Computed density and lattice parameter a for a set of crystals of space group F-43m

We compute the density and lattice parameter a of 7 crystals of space group F-43m with vdW-DF-cx, using VASP 6.6.1, and collect the results in the table below. The mean atomic mass does not come from the calculations but follows directly from the formula.

| crystal | density (g/cm³) | a (Å) | mean atomic mass (u) |
|---|---|---|---|
| Cu4AgSn | 9.434 | 6.9691 | 80 |
| MnCoRuSi | 8.548 | 5.7371 | 61 |
| Cu4PdSn | 9.742 | 6.8879 | 80 |
| MnCoIrSi | 11.318 | 5.8100 | 84 |
| TaMnAlRu | 10.921 | 6.0490 | 91 |
| InCu4Sn | 8.976 | 7.1196 | 81 |
| Cu4AuSn | 11.183 | 6.9691 | 95 |

Of all entries, MnCoIrSi shows the highest density, at 11.318 g/cm³, while MnCoRuSi shows the lowest density, at 8.548 g/cm³. The mean atomic mass and the density follow a common trend: where the mean atomic mass is higher, the density is usually higher too. One exception is InCu4Sn: its mean atomic mass is higher than that of Cu4PdSn (81 u against 80 u), yet its density is lower (8.976 g/cm³ against 9.742 g/cm³). Density is the mean atomic mass divided by the volume per atom. In InCu4Sn each atom occupies 15.037 Å³, against 13.616 Å³ in Cu4PdSn, and this more than compensates for the heavier atoms, so InCu4Sn is the less dense crystal.

These results say nothing about whether all the crystals can be made, and several of them are so far only hypothetical.